# Effective hole mass, mean nearest-neighbour distance and band gap computed for crystals of space group Pbam

Table 1 gives calculated values of effective hole mass, mean nearest-neighbour distance and band gap for 6 crystals of space group Pbam. The calculations used PBEsol and were run in Quantum ESPRESSO 7.5. The column of mean atomic masses is derived from the formulas, not from the calculations.

| crystal | hole mass (mₑ) | mean nearest-neighbour distance (Å) | mean atomic mass (u) | band gap (eV) |
|---|---|---|---|---|
| Ta2O5 | 4.887 | 1.86 | 63.13 | 2.996 |
| Cs2HgSe2 | 2.772 | 2.92 | 124.87 | 1.898 |
| Sr2PbO4 | 2.442 | 2.28 | 63.78 | 1.509 |
| Ba2PbO4 | 1.718 | 2.33 | 77.98 | 1.219 |
| RbTe | 0.548 | 3.18 | 106.53 | 0.845 |
| Nb2Pd3S8 | 0.742 | 2.35 | 58.58 | 0.512 |

The data show a tendency for the effective hole mass and the mean nearest-neighbour distance to move in opposite directions. A crystal with a larger effective hole mass mostly has a smaller mean nearest-neighbour distance. The trend does not hold for Cs2HgSe2 relative to Ba2PbO4. The effective hole mass is larger for Cs2HgSe2 (2.772 mₑ) than for Ba2PbO4 (1.718 mₑ). The mean nearest-neighbour distance of Cs2HgSe2 (2.92 Å) is nonetheless larger than that of Ba2PbO4 (2.33 Å). RbTe shows the largest mean nearest-neighbour distance in the table, with 3.18 Å. Ta2O5 lies at the other end, with 1.86 Å.